The formation energies of crystals of space group R3m that contain carbon

The table lists the formation energies of 10 crystals of space group R3m that contain carbon, calculated with PBE in Quantum ESPRESSO. The mean atomic mass is simply worked out from the formula, not obtained from the calculations.

```
crystal    formation energy (eV/atom)  mean atomic mass (u)
ZrHf4CN4                        −1.60                 87.32
HfTi3CN3                        −1.53                 47.02
ZrHfCN                          −1.41                 73.93
Hf2Ti2C3N                       −1.14                 62.84
Hf3C2                           −0.80                111.90
Ti7NbC4                         −0.69                 39.67
TaSi4C5                         −0.11                 35.33
TiW2Si2C5                        0.09                 53.18
Si7Ge4C3                         0.33                 37.37
Si3GeC                           0.37                 33.78
```

On the whole, the formation energy and the mean atomic mass move in opposite directions: where the formation energy is higher, the mean atomic mass is mostly lower. Compare Hf3C2 with HfTi3CN3: the formation energy is higher for Hf3C2 (−0.80 eV/atom) than for HfTi3CN3 (−1.53 eV/atom), while the mean atomic mass of Hf3C2 (111.90 u) is higher than that of HfTi3CN3 (47.02 u). This is an exception to the tendency. The formation energy ranges from −1.60 eV/atom for ZrHf4CN4 to 0.37 eV/atom for Si3GeC. A mean formation energy of 0.17 eV/atom is found for the 4 crystals that contain silicon, against −1.20 eV/atom for the remaining ones.